Calculations with PBE in CP2K have now been completed for 10 crystals of space group Pm-3n, and the table presents the resulting density and lattice parameter a.

```json
[
  {"crystal": "Cr3Si", "density (g/cm³)": 6.642, "a (Å)": 4.515},
  {"crystal": "AlMo3", "density (g/cm³)": 8.454, "a (Å)": 4.982},
  {"crystal": "OsMo3", "density (g/cm³)": 12.819, "a (Å)": 4.985},
  {"crystal": "PtMo3", "density (g/cm³)": 12.675, "a (Å)": 5.020},
  {"crystal": "Ti3Pt", "density (g/cm³)": 8.753, "a (Å)": 5.046},
  {"crystal": "Nb3Si", "density (g/cm³)": 7.629, "a (Å)": 5.112},
  {"crystal": "Nb3Al", "density (g/cm³)": 7.246, "a (Å)": 5.194},
  {"crystal": "MgO", "density (g/cm³)": 2.198, "a (Å)": 5.674},
  {"crystal": "CaPt3O4", "density (g/cm³)": 11.286, "a (Å)": 5.876},
  {"crystal": "SrPt3O4", "density (g/cm³)": 11.628, "a (Å)": 5.948}
]
```

The data do not show any evident connection between the lattice parameter a and the density. For AlMo3 and OsMo3, the lattice parameters a agree closely, at 4.982 Å and 4.985 Å, whereas the densities, 8.454 g/cm³ and 12.819 g/cm³, are clearly distinct.